Calculated formation energy and lattice parameter a of 6 crystals of the WC type that contain molybdenum. Method PET-OMat-S, program UPET.

| crystal | formation energy (eV/atom) | a (Å) |
|---|---|---|
| MoN | −0.403 | 2.863 |
| NiMo | 0.146 | 2.698 |
| RhMo | −0.098 | 2.777 |
| MoC | −0.213 | 2.915 |
| MoP | −0.676 | 3.234 |
| RuMo | 0.074 | 2.769 |

Mostly, a crystal with a higher formation energy has a smaller lattice parameter a. For MoC the formation energy is higher than for MoN (−0.213 eV/atom, −0.403 eV/atom), but the lattice parameter a is larger (2.915 Å, 2.863 Å). Formation energy is highest for NiMo (0.146 eV/atom) and lowest for MoP (−0.676 eV/atom).